**The formation energy, volume per atom and density of crystals that contain arsenic**

This table gives the formation energy, volume per atom and density for 9 crystals that contain arsenic. The values come from calculations with PBE+D3(BJ), done in CP2K 2026.2.

```
crystal	structure	formation energy (eV/atom)	volume per atom (Å³)	density (g/cm³)
AlGa3In2Sb2As4	Cm	-0.1805	26.809	5.21
Ga5Sb4As	R3m	-0.1403	27.899	5.42
Ga3InAs2P2	Amm2	-0.3057	23.041	4.83
Ga2In4As5P	C2	-0.2083	26.286	5.29
In4SbAs2P	Cm	-0.1254	29.546	5.35
Ga2AsP	R3m	-0.3722	21.648	4.70
Al3In2SbAs4	Cm	-0.2458	26.087	4.66
CdSnAsP	R3m	-0.0181	27.264	5.13
NaZnAs	P4/nmm	-0.4466	19.548	4.62
```

The formation energy is highest for CdSnAsP, with -0.0181 eV/atom. It is lowest for NaZnAs, with -0.4466 eV/atom. In most cases, a larger volume per atom goes with a higher formation energy. Ga5Sb4As does not fit the pattern when set beside CdSnAsP. Its volume per atom is larger (27.899 Å³ against 27.264 Å³). Its formation energy is lower (-0.1403 eV/atom against -0.0181 eV/atom).